The entries in the table are the mean nearest-neighbour distance and density of 8 crystals of space group R-3m that contain arsenic, computed with PBEsol in VASP 6.6.1.

| crystal | mean nearest-neighbour distance (Å) | density (g/cm³) |
|---|---|---|
| LiSn2As2 | 2.714 | 5.7 |
| AlAs | 2.472 | 3.6 |
| Ag4AsF | 2.460 | 8.8 |
| Cd6BiAs3 | 2.752 | 7.1 |
| CsCd4As3 | 2.792 | 6.1 |
| MgZrAs2 | 2.725 | 5.4 |
| Mg6SbAs3 | 2.676 | 3.3 |
| Ag4AsCl | 2.654 | 7.8 |

Of the crystals listed, Ag4AsF has the highest density, 8.8 g/cm³, and Mg6SbAs3 the lowest, 3.3 g/cm³. The density does not follow the mean nearest-neighbour distance in any recognisable way here.